**Calculated refractive index at 589 nm and extinction coefficient at 193 nm, crystals that contain lutetium**

Below: refractive index at 589 nm and extinction coefficient at 193 nm for 8 crystals that contain lutetium, as calculated with r2SCAN in VASP 6.6.1. The column for mean atomic mass came from the chemical formula alone, not from any calculation.

```
crystal,refractive index at 589 nm,extinction coefficient at 193 nm,mean atomic mass (u)
LaLuAl2O6 (P-3m1),1.964,0.47,46.38
LuScC3N6 (Cm),2.435,1.10,30.91
LuYN2 (P-3m1),2.821,1.07,72.97
LuY2AlN (P4/mmm),3.535,1.74,78.75
Lu3ScSb4 (Pm-3m),3.668,2.00,132.11
Lu2YAlN (P4/mmm),3.708,1.68,95.97
Lu5YAl2N2 (I4/mmm),3.863,1.59,104.57
Lu3AlN (Pm-3m),3.904,1.59,113.18
```

The highest refractive index at 589 nm in the table was found for Lu3AlN, at 3.904. The lowest refractive index at 589 nm was that of LaLuAl2O6, at 1.964. Crystals with a higher refractive index at 589 nm mostly had a higher mean atomic mass as well. One case ran the other way: Lu5YAl2N2, with the higher refractive index at 589 nm (3.863 against 3.668 for Lu3ScSb4), had a mean atomic mass of 104.57 u, lower than the 132.11 u of Lu3ScSb4.